Listed are 9 point defects in crystals that contain sulfur with their change in volume per atom, maximum gap near the Fermi level and distance to the site's neighbours, each calculated with r2SCAN+D3(BJ) in VASP.

```
crystal     crystal structure                      defect  change in volume (%)  max. gap near the Fermi level (eV)  mean distance to neighbours (Å)
Hf3Se5S                  P3m1  Br-doped, cell of 36 atoms                −0.200                               0.519                            2.779
Zr2HfS6                 P-3m1  Bi-doped, cell of 36 atoms                 1.617                               1.037                            2.677
W2TeSe2S                 P3m1  Br-doped, cell of 24 atoms                 0.749                               0.344                            2.669
W2Mo2Se7S                  Pm  As-doped, cell of 24 atoms                −0.948                               0.700                            2.508
Zr2Sn2SeS7               P3m1  Ga-doped, cell of 36 atoms                −2.769                               0.812                            2.485
HfSnS4                  P-3m1  Ti-doped, cell of 24 atoms                −1.666                               1.032                            2.463
HgS                    P3_221   P-doped, cell of 24 atoms                −0.320                               0.709                            2.405
WS2                  P6_3/mmc                    12.5% Al                 0.916                               0.601                            2.395
Zn5SeS4                   R3m                     8.33% P                 0.049                               2.272                            2.295
```

The values of maximum gap near the Fermi level and change in volume per atom in the table appear unrelated. At the extremes of change in volume per atom stand Bi-doped Zr2HfS6 with 1.617 % and Ga-doped Zr2Sn2SeS7 with −2.769 %. Although the maximum gap near the Fermi level of Bi-doped Zr2HfS6 (1.037 eV) is close to that of Ti-doped HfSnS4 (1.032 eV), their change in volume per atom differs clearly: 1.617 % against −1.666 %.